The table covers 16 crystals of space group Cm. Its columns give the density and volume per atom, as calculated with PBEsol in GPAW. The mean atomic mass depends only on the formula. The calculations do not affect it. The calculations say nothing about whether every crystal here can be made. Some have so far been described only on paper.

| crystal | density (g/cm³) | volume per atom (Å³) | mean atomic mass (u) |
|---|---|---|---|
| Ta2W4CN5 | 15.85 | 10.30 | 98.3 |
| ZrSiGeN4 | 5.44 | 10.82 | 35.4 |
| Si4GeSnC6 | 4.52 | 11.51 | 31.3 |
| TiW3Si5 | 9.83 | 13.88 | 82.2 |
| AlB3As2P2 | 3.86 | 14.59 | 33.9 |
| Ge2SeS | 5.20 | 20.47 | 64.1 |
| Al2Ga2Se5S | 4.79 | 21.49 | 62.0 |
| GePb3C2 | 9.01 | 22.05 | 119.7 |
| Na4Se5S | 3.68 | 23.43 | 51.9 |
| BaSr2CdSiGe4 | 5.42 | 25.32 | 82.6 |
| Ga5InSb3As3 | 5.49 | 26.54 | 87.8 |
| Zn2Cd2Te3S | 5.66 | 28.24 | 96.3 |
| AlGa2Sb3 | 5.12 | 28.73 | 88.6 |
| Ga3In3Sb4As2 | 5.62 | 29.30 | 99.2 |
| Bi3SbTe3Se3 | 7.52 | 30.21 | 136.8 |
| BiSb3Te4Se2 | 6.80 | 30.35 | 124.3 |

Among these crystals, the density is highest for Ta2W4CN5 and lowest for Na4Se5S. The values are 15.85 g/cm³ and 3.68 g/cm³. Crystals with a higher density mostly have a higher mean atomic mass as well. Compare TiW3Si5 and Ga3In3Sb4As2. The density is 9.83 g/cm³ for TiW3Si5 and 5.62 g/cm³ for Ga3In3Sb4As2. The mean atomic mass is 82.2 u for TiW3Si5 and 99.2 u for Ga3In3Sb4As2. So TiW3Si5 has the higher density but the lower mean atomic mass. The lower density of Ga3In3Sb4As2 compared with TiW3Si5 comes from the space its atoms occupy. The volume per atom is 29.30 Å³ for Ga3In3Sb4As2 and 13.88 Å³ for TiW3Si5. This outweighs the heavier atoms of Ga3In3Sb4As2. The comparison of Ta2W4CN5 with Bi3SbTe3Se3 also runs against the tendency. The density of Ta2W4CN5 is 15.85 g/cm³, and that of Bi3SbTe3Se3 is 7.52 g/cm³. The mean atomic mass of Ta2W4CN5, however, is lower, at 98.3 u compared with 136.8 u. The atoms of Bi3SbTe3Se3 are heavier than those of Ta2W4CN5, yet Bi3SbTe3Se3 is less dense. The reason is their volume. Each atom of Bi3SbTe3Se3 takes up 30.21 Å³, against 10.30 Å³ for Ta2W4CN5. Density is mean atomic mass divided by volume per atom, so the larger volume outweighs the higher mass. The mean density is 9.79 g/cm³ for the 3 crystals that contain carbon. It is 5.73 g/cm³ for the rest. A similar density does not mean a similar mean atomic mass. ZrSiGeN4 and Ga5InSb3As3 have a density of 5.44 g/cm³ and 5.49 g/cm³, but a mean atomic mass of 35.4 u and 87.8 u.